Crystals that contain silver: Debye temperature and elastic constant C12

Calculations with PBEsol, run in the unnamed code, supply the Debye temperature and elastic constant C12 of the 20 crystals that contain silver in the table. The calculations play no part in the mean atomic mass, which the formula already gives.

| crystal | elastic Debye temperature (K) | C12 (GPa) | mean atomic mass (u) |
|---|---|---|---|
| KAgO (I4/mmm) | 220 | 28.0 | 54 |
| Ca3Ag3SbP2 (P-62m) | 324 | 45.4 | 70 |
| Mg2GaAgSe4 (I-42m) | 218 | 48.0 | 68 |
| AlCd2AgSe4 (I-42m) | 200 | 49.8 | 84 |
| AlNi2AgTe4 (I-42m) | 156 | 58.8 | 95 |
| NiAgSn2 (P-3m1) | 259 | 80.0 | 101 |
| TaAgS3 (R3c) | 202 | 86.1 | 77 |
| TiAg3 (P4/mmm) | 255 | 87.4 | 93 |
| HfAgSn (P-62m) | 214 | 91.0 | 135 |
| TaAlCuAg (P4mm) | 349 | 94.2 | 95 |
| AlAg (NiAs type) | 280 | 95.4 | 67 |
| AlAg (R-3m) | 261 | 97.3 | 67 |
| Al4Co2AgRu (I4/mmm) | 519 | 105.3 | 54 |
| CuAg7 (Fm-3m) | 263 | 107.7 | 102 |
| ZrTiAg (P4/nmm) | 306 | 110.0 | 82 |
| TiAg3 (P6_3/mmc) | 263 | 114.6 | 93 |
| AgPN2 (I-42d) | 543 | 130.0 | 42 |
| Ag2Pd7 (P-31m) | 295 | 143.9 | 107 |
| Cu2AgRu (P3m1) | 335 | 182.0 | 84 |
| NiAgRh2 (I4/mmm) | 361 | 197.5 | 93 |

The elastic constant C12 and the Debye temperature mostly rise together in this table. One exception involves HfAgSn and Ca3Ag3SbP2. Although HfAgSn has the higher elastic constant C12, with 91.0 GPa against 45.4 GPa, its Debye temperature of 214 K is lower than that of Ca3Ag3SbP2, 324 K. The Debye temperature ranges from 156 K for AlNi2AgTe4 to 543 K for AgPN2.

These calculations leave open whether every crystal listed here can be made. Some exist only on paper.